This table collects 7 point defects in crystals that contain selenium. Their maximum gap near the Fermi level and change in volume per atom were calculated with the unnamed plane-wave code at the r2SCAN level.

| crystal | crystal structure | defect | max. gap near the Fermi level (eV) | change in volume (%) |
|---|---|---|---|---|
| InHgPSe | R3m | 14.3% Ga | 0.256 | -1.845 |
| Zn3Hg3Te2Se3S | P31m | Ga-doped, cell of 36 atoms | 0.297 | 1.156 |
| InAgSe2 | I-42d | Si-doped, cell of 40 atoms | 0.415 | -0.844 |
| GaAgSe2 | I-42d | Cl-doped, cell of 32 atoms | 0.749 | 1.526 |
| Mg2Cd3Te3Se2 | Cm | Br-doped, cell of 30 atoms | 1.488 | 0.524 |
| MgZnSe2 | P3m1 | 25% Ga | 1.570 | 0.684 |
| SrCuSeF | P4/nmm | 25% Na | 1.830 | -0.154 |

The maximum gap near the Fermi level spans from 0.256 eV for InHgPSe with 14.3% Ga up to 1.830 eV for SrCuSeF with 25% Na. In this table, maximum gap near the Fermi level and change in volume per atom do not appear to be related in any clear way.